For 8 crystals that contain nitrogen, the table gives the minimum direct gaps as HSEsol calculations in VASP yield them. All calculations start from structures that PBEsol had already relaxed. We derive the mean atomic mass from the formula rather than from the calculations.

```
crystal,structure,minimum direct gap (eV),mean atomic mass (u)
AlGa2N3,Cmc2_1,4.00,34.74
GaN,zinc blende,3.00,41.87
AlInB2N4,P3m1,1.99,27.43
ScN,zinc blende,3.61,29.48
ScInN2,R3m,2.33,46.95
SrLi4N2,I4_1/amd,2.13,20.48
Sc5InN6,P2/m,1.47,35.30
Y6ScInN8,C2/m,1.58,50.33
```

The minimum direct gap and the mean atomic mass show no clear relation in this table. Of the crystals in the table, 4 contain indium. Their mean minimum direct gap is 1.84 eV, against 3.19 eV for the remainder.